## Substitution energy and change in volume per atom of tin-doped crystals

This table gives calculated substitution energy and change in volume per atom for 8 tin-doped crystals. All values come from r2SCAN calculations that we run in VASP 6.6.1.

| crystal | crystal structure | defect | substitution energy (eV) | change in volume (%) |
|---|---|---|---|---|
| BaCu4As2 | R-3m | Sn-doped, cell of 28 atoms | 0.989 | 2.0 |
| MoSi2 | P6_222 | Sn-doped, cell of 27 atoms | 7.137 | 3.8 |
| Ti2SbP | P6_3/mmc | Sn-doped, cell of 32 atoms | 0.831 | 0.1 |
| Al5Co2 | P6_3/mmc | Sn-doped, cell of 28 atoms | 2.176 | 2.6 |
| Ga3Sb2As | I-4m2 | Sn-doped, cell of 30 atoms | 1.096 | 1.4 |
| Cr2O3 | R-3c | Sn-doped, cell of 40 atoms | 3.762 | 2.5 |
| TiSb2 | I4/mcm | Sn-doped, cell of 24 atoms | 0.280 | -0.1 |
| Al5As2P3 | R3m | Sn-doped, cell of 30 atoms | 2.892 | 1.9 |

The substitution energy and the change in volume per atom mostly rise together: a higher substitution energy usually comes with a larger change in volume per atom. Sn-doped Ga3Sb2As does not follow this trend. Its substitution energy is higher than that of Sn-doped BaCu4As2 (1.096 eV against 0.989 eV), but its change in volume per atom is smaller (1.4 % against 2.0 %). Sn-doped MoSi2 has the highest substitution energy in the table (7.137 eV), and Sn-doped TiSb2 has the lowest substitution energy (0.280 eV). All defects here are neutral. Their energies refer to atoms exchanged with the pure elements.